Here are 10 copper-doped crystals. Their change in volume per atom, substitution energy and distance to the site's neighbours were calculated with r2SCAN in the unnamed plane-wave code.

```
crystal,crystal structure,defect,change in volume (%),substitution energy (eV),mean distance to neighbours (Å)
Cd6Se5S,R3,"Cu-doped, cell of 24 atoms",-2.871,1.816,2.41
CdHgTeS,R3m,"Cu-doped, cell of 28 atoms",-2.713,1.035,2.47
MgSc,CsCl type,"Cu-doped, cell of 32 atoms",-1.945,-0.071,2.93
Nb3Au2,I4/mmm,"Cu-doped, cell of 25 atoms",-1.124,0.516,2.99
Ag,P6_3/mmc,"Cu-doped, cell of 36 atoms",-0.831,0.428,2.86
Al2Au,antifluorite,"Cu-doped, cell of 48 atoms",-0.784,0.851,2.50
Pt5Rh,P4/mmm,"Cu-doped, cell of 54 atoms",-0.406,-0.320,2.72
LaAlO3,R-3c,"Cu-doped, cell of 70 atoms",0.527,7.330,1.96
AlCo,CsCl type,"Cu-doped, cell of 32 atoms",0.919,1.032,2.48
Ga5Ni,I4/mcm,"Cu-doped, cell of 24 atoms",1.367,1.007,2.61
```

The distance to the site's neighbours and the substitution energy tend to move in opposite directions: larger distance to the site's neighbours, lower substitution energy. Cu-doped Nb3Au2 and Cu-doped Pt5Rh go against this: Cu-doped Nb3Au2 has the larger distance to the site's neighbours (2.99 Å vs 2.72 Å), yet its substitution energy is higher (0.516 eV vs -0.320 eV). For the 3 entries that contain aluminium, the substitution energy averages 3.071 eV. The remaining ones average 0.630 eV.